Below you will find 9 crystals that contain niobium. Their mean nearest-neighbour distance and density were calculated with CHGNet 0.3.0, and the chgnet package was the program used. Unlike the other columns, the mean atomic mass comes from the formula alone, not from the calculations.

| crystal | mean nearest-neighbour distance (Å) | mean atomic mass (u) | density (g/cm³) |
|---|---|---|---|
| TaNb (Cmmm) | 2.85 | 136.9 | 12.34 |
| NbC (rock salt) | 2.25 | 52.5 | 7.62 |
| Nb4N3 (I4/mmm) | 2.19 | 59.1 | 8.05 |
| NbAlSe2O2 (Cmmm) | 2.16 | 51.6 | 5.37 |
| Na2NbOsO6 (R-3) | 2.06 | 42.5 | 5.92 |
| LaNbO4 (C2/c) | 2.00 | 49.3 | 5.69 |
| NbFeO4 (P2/c) | 1.95 | 35.5 | 5.19 |
| NbAlO4 (Cmmm) | 1.95 | 30.6 | 4.77 |
| Nb2O5 (I4/mmm) | 1.94 | 38.0 | 3.22 |

- A quick scan shows that the mean nearest-neighbour distance ranges from 1.94 Å for Nb2O5 up to 2.85 Å for TaNb.
- Next, compare mean nearest-neighbour distance and density. In this table, a larger mean nearest-neighbour distance usually goes along with a higher density.
- Exceptions do occur, such as NbC compared with Nb4N3. With 2.25 Å against 2.19 Å, NbC has the larger mean nearest-neighbour distance, but its density (7.62 g/cm³) is lower than that of Nb4N3 (8.05 g/cm³).